**Crystals of two elements, calculated densities of states near the Fermi level**

Calculations with RPBE+D3 in VASP gave the densities of states near the Fermi level of 10 crystals of two elements, which are listed here. All structures were relaxed with PBEsol before these calculations. The column of mean atomic mass follows from composition alone.

| crystal | structure | mean atomic mass (u) | DOS within 0.2 eV of the Fermi level (states/eV per atom) |
|---|---|---|---|
| LaB6 | Pm-3m | 29 | 0.130 |
| AlCu | P4/mmm | 45 | 0.362 |
| BaSi2 | P-3m1 | 64 | 0.373 |
| Ge3Sn | R3m | 84 | 0.053 |
| SnAs | rock salt | 97 | 0.312 |
| MgAu | CsCl type | 111 | 0.281 |
| In3Au | P6_3/mmc | 135 | 0.386 |
| In3Au | I4/mmm | 135 | 0.412 |
| In3Au | C2/m | 135 | 0.405 |
| BaPb | Cmcm | 172 | 0.419 |

Where the density of states near the Fermi level is higher, the mean atomic mass is usually higher as well. BaSi2 and MgAu run against this tendency: BaSi2 has the higher density of states near the Fermi level (0.373 states/eV per atom against 0.281 states/eV per atom), yet its mean atomic mass is lower (64 u against 111 u).

At 0.419 states/eV per atom, the density of states near the Fermi level of BaPb is the highest in the set. That of Ge3Sn, 0.053 states/eV per atom, is the lowest. The mean density of states near the Fermi level is 0.401 states/eV per atom among the 3 crystals that contain indium and 0.276 states/eV per atom among the others.